**Calculated density and Debye temperature across crystals that contain sodium**

The table below lists density and Debye temperature for 7 crystals that contain sodium, all calculated with r2SCAN+D3(BJ) in GPAW 26.7.0.

<table>
<tr><th>crystal</th><th>structure</th><th>density (g/cm³)</th><th>elastic Debye temperature (K)</th></tr>
<tr><td>NaH</td><td>rock salt</td><td>1.491</td><td>548</td></tr>
<tr><td>Na2HF</td><td>P4/mmm</td><td>2.185</td><td>521</td></tr>
<tr><td>Na4HF3</td><td>Pm-3m</td><td>2.541</td><td>515</td></tr>
<tr><td>NaF</td><td>rock salt</td><td>2.904</td><td>512</td></tr>
<tr><td>KNa3H4</td><td>Pm-3m</td><td>1.470</td><td>459</td></tr>
<tr><td>KNaH2</td><td>P4/mmm</td><td>1.480</td><td>403</td></tr>
<tr><td>KNaTe</td><td>P4/nmm</td><td>3.099</td><td>190</td></tr>
</table>

The highest Debye temperature in the table belongs to NaH (548 K), the lowest to KNaTe (190 K). Sorting the table by density does not bring the Debye temperature into any clear order.